Here we have 11 crystals that contain oxygen, and for each one the effective electron mass, effective hole mass and volume per atom were calculated with TPSS, using VASP 6.6.1.

| crystal | structure | electron mass (mₑ) | hole mass (mₑ) | volume per atom (Å³) |
|---|---|---|---|---|
| AlGaIn2O6 | P-6m2 | 0.226 | 1.8 | 11.451 |
| WMoO6 | P4/n | 0.237 | 2.6 | 14.121 |
| ScTaSn2O6 | Fm-3m | 0.245 | 0.4 | 13.431 |
| SnSiO4 | P2_1/c | 0.281 | 1.4 | 9.938 |
| Hf2N2O | P-3m1 | 0.522 | 0.3 | 11.828 |
| Sr2ZrHfO6 | I4/m | 0.660 | 2.3 | 13.920 |
| HfO2 | Pbca | 0.916 | 1.7 | 13.111 |
| Cu2O | Pn-3m | 0.930 | 0.4 | 13.129 |
| YNbO4 | P2_1 | 1.477 | 1.9 | 12.217 |
| Cs2CaV4O12 | P4/mmm | 2.324 | 2.7 | 18.206 |
| Cs2BaV4O12 | P4/mmm | 2.596 | 2.9 | 20.321 |

Of all the crystals here, the volume per atom is largest for Cs2BaV4O12 (20.321 Å³) and smallest for SnSiO4 (9.938 Å³). There is a tendency here: where the effective hole mass is larger, the volume per atom is usually larger too. Compare AlGaIn2O6 with ScTaSn2O6. The effective hole mass is larger for AlGaIn2O6 (1.8 mₑ against 0.4 mₑ), but the volume per atom of AlGaIn2O6 is smaller (11.451 Å³ against 13.431 Å³). Another exception shows up when you put SnSiO4 next to Hf2N2O. The effective hole mass of SnSiO4 is larger, 1.4 mₑ to 0.3 mₑ, while its volume per atom is smaller, 9.938 Å³ to 11.828 Å³.